### Calculated electron affinity, band gap and ionisation energy of films that contain gallium

The 16 films that contain gallium in the table were treated with r2SCAN+D3(BJ)-ATM in the unnamed plane-wave code, and their electron affinity, band gap and ionisation energy are given as calculated.

```json
[
  {"crystal": "GaCuO2(10-10)", "crystal structure": "P6_3/mmc", "film": "12.7 Å", "electron affinity (eV)": 4.018, "band gap (eV)": 1.00, "ionisation energy (eV)": 5.021},
  {"crystal": "Ga2InAs3(100)", "crystal structure": "Imm2", "film": "10.2 Å", "electron affinity (eV)": 4.021, "band gap (eV)": 1.11, "ionisation energy (eV)": 5.127},
  {"crystal": "AlGaInP3(11-20)", "crystal structure": "P3m1", "film": "7.9 Å", "electron affinity (eV)": 4.022, "band gap (eV)": 1.66, "ionisation energy (eV)": 5.680},
  {"crystal": "AlGa4InN6(010)", "crystal structure": "Cm", "film": "9.8 Å", "electron affinity (eV)": 4.111, "band gap (eV)": 2.12, "ionisation energy (eV)": 6.230},
  {"crystal": "AlGaIn4As6(010)", "crystal structure": "Cm", "film": "18.9 Å", "electron affinity (eV)": 4.125, "band gap (eV)": 0.94, "ionisation energy (eV)": 5.069},
  {"crystal": "Ga2BSbAs2(11-20)", "crystal structure": "P3m1", "film": "9.7 Å", "electron affinity (eV)": 4.163, "band gap (eV)": 0.82, "ionisation energy (eV)": 4.988},
  {"crystal": "NbGaO4(001)", "crystal structure": "P2/c", "film": "9.9 Å", "electron affinity (eV)": 4.168, "band gap (eV)": 3.06, "ionisation energy (eV)": 7.226},
  {"crystal": "GaCuS2(100)", "crystal structure": "Pmn2_1", "film": "5.7 Å", "electron affinity (eV)": 4.337, "band gap (eV)": 1.12, "ionisation energy (eV)": 5.458},
  {"crystal": "Al2GaInN4(100)", "crystal structure": "I-4", "film": "11.4 Å", "electron affinity (eV)": 4.419, "band gap (eV)": 0.63, "ionisation energy (eV)": 5.045},
  {"crystal": "Ga2SbAs(11-20)", "crystal structure": "P3m1", "film": "6.3 Å", "electron affinity (eV)": 4.530, "band gap (eV)": 0.71, "ionisation energy (eV)": 5.238},
  {"crystal": "GaIn4P5(11-20)", "crystal structure": "R3m", "film": "6.1 Å", "electron affinity (eV)": 4.571, "band gap (eV)": 0.88, "ionisation energy (eV)": 5.452},
  {"crystal": "Ga2SbP(11-20)", "crystal structure": "R3m", "film": "6.2 Å", "electron affinity (eV)": 4.801, "band gap (eV)": 0.32, "ionisation energy (eV)": 5.117},
  {"crystal": "AlGa2As3(100)", "crystal structure": "Imm2", "film": "6.0 Å", "electron affinity (eV)": 4.823, "band gap (eV)": 0.55, "ionisation energy (eV)": 5.373},
  {"crystal": "AlGa3As2P2(010)", "crystal structure": "Cm", "film": "5.9 Å", "electron affinity (eV)": 4.901, "band gap (eV)": 0.62, "ionisation energy (eV)": 5.522},
  {"crystal": "Ga2O3(010)", "crystal structure": "Pbcn", "film": "10.0 Å", "electron affinity (eV)": 5.323, "band gap (eV)": 1.62, "ionisation energy (eV)": 6.939},
  {"crystal": "GaInF6(11-20)", "crystal structure": "R-3", "film": "10.3 Å", "electron affinity (eV)": 5.890, "band gap (eV)": 4.22, "ionisation energy (eV)": 10.110}
]
```

Ordered by band gap, the crystals fall roughly into the same order of ionisation energy. One departure from this trend concerns GaCuO2(10-10) and AlGa2As3(100). Although the band gap of GaCuO2(10-10) is larger (1.00 eV versus 0.55 eV), its ionisation energy is lower (5.021 eV versus 5.373 eV). The band gap ranges from 0.32 eV for Ga2SbP(11-20) to 4.22 eV for GaInF6(11-20).